# Crystals that contain oxygen: elastic constant C12, minimum direct gap and transverse speed of sound

For 8 crystals that contain oxygen, the elastic constant C12, minimum direct gap and transverse speed of sound were calculated with AM05 using VASP. The results are collected in the following table. The mean atomic mass in the table is not a calculated result but follows directly from the chemical formula.

| crystal | structure | mean atomic mass (u) | C12 (GPa) | minimum direct gap (eV) | transverse speed of sound (km/s) |
|---|---|---|---|---|---|
| Rb2O | antifluorite | 62 | 7.26 | 2.2 | 1.5 |
| K2O | antifluorite | 31 | 10.68 | 2.4 | 2.3 |
| Be4Se3O | P-43m | 36 | 63.80 | 1.6 | 3.9 |
| BaZrO3 | cubic perovskite | 55 | 81.24 | 3.3 | 4.0 |
| BaSnO3 | cubic perovskite | 61 | 84.23 | 1.2 | 3.7 |
| Sr2SiO4 | I4/mmm | 38 | 89.69 | 4.6 | 4.0 |
| HfGeO4 | I-4m2 | 53 | 102.55 | 3.3 | 2.9 |
| BaTiO3 | cubic perovskite | 47 | 107.86 | 1.8 | 4.3 |

As a rule, though not without exceptions, a higher elastic constant C12 is accompanied by a higher transverse speed of sound. A counterexample is provided by HfGeO4 and BaZrO3. The former has the higher elastic constant C12, 102.55 GPa as opposed to 81.24 GPa, but the lower transverse speed of sound, 2.9 km/s as opposed to 4.0 km/s.